Computed density and net spin moment per atom of selected crystals of space group Pmmn

The table below lists the density and net spin moment per atom of 13 crystals of space group Pmmn, as calculated with PBEsol in VASP.

| crystal | density (g/cm³) | net moment per atom (μB) |
|---|---|---|
| Ni3Pd | 10.2 | 0.6 |
| LiMnO2 | 4.3 | 0.0 |
| FeNi | 8.8 | 1.6 |
| FeNi3 | 9.1 | 1.1 |
| CoPd | 10.8 | 1.1 |
| LiV2O5 | 3.4 | 0.1 |
| Fe2TeSe | 8.3 | 0.8 |
| NaCoO2 | 5.0 | 0.2 |
| CoCu | 9.4 | 0.7 |
| CoPdSi2 | 7.4 | 0.1 |
| RbV2O5 | 3.6 | 0.1 |
| CrFeTe2 | 7.9 | 1.3 |
| V2Se5 | 4.8 | 0.1 |

The largest net spin moment per atom in the table belongs to FeNi (1.6 μB), the smallest to LiMnO2 (0.0 μB). For most pairs of crystals in the table, the one with the higher density also has the larger net spin moment per atom.

An exception is Ni3Pd compared with CrFeTe2: its density is higher, 10.2 g/cm³ against 7.9 g/cm³, yet its net spin moment per atom, 0.6 μB, is smaller than the 1.3 μB of CrFeTe2. CoPd is a further exception when compared with FeNi. Its density is higher (10.8 g/cm³, compared with 8.8 g/cm³ for FeNi), whereas its net spin moment per atom is smaller (1.1 μB, compared with 1.6 μB).